Computed Fermi velocity and lattice parameter a for selected crystals of space group I4/mmm

The values in the table were not taken from experiment but calculated with PW91 in VASP: they gave the Fermi velocity and lattice parameter a of 11 crystals of space group I4/mmm.

```
crystal  mean Fermi velocity (×10⁵ m/s)  a (Å)
Si2Sn                              11.7  3.403
SiGe2                              10.9  3.268
YC2                                 9.1  3.680
LaC2                                7.0  3.950
WMo2                                6.9  3.174
NbSi2                               6.6  3.298
LaB2                                5.2  4.041
Ta2W                                5.2  3.262
MoGe2                               3.8  3.347
Ga3W                                3.4  3.843
Ru2W                                2.5  3.132
```

In this set, the Fermi velocity ranged from 2.5 ×10⁵ m/s for Ru2W to 11.7 ×10⁵ m/s for Si2Sn. We found no clear connection between lattice parameter a and Fermi velocity among these crystals. Averaged over the 3 crystals that contain silicon, the Fermi velocity was 9.7 ×10⁵ m/s. The remaining crystals averaged 5.4 ×10⁵ m/s. A useful comparison was that of SiGe2 with Ta2W. Their lattice parameters a of 3.268 Å and 3.262 Å were almost equal, while their Fermi velocities of 10.9 ×10⁵ m/s and 5.2 ×10⁵ m/s were not.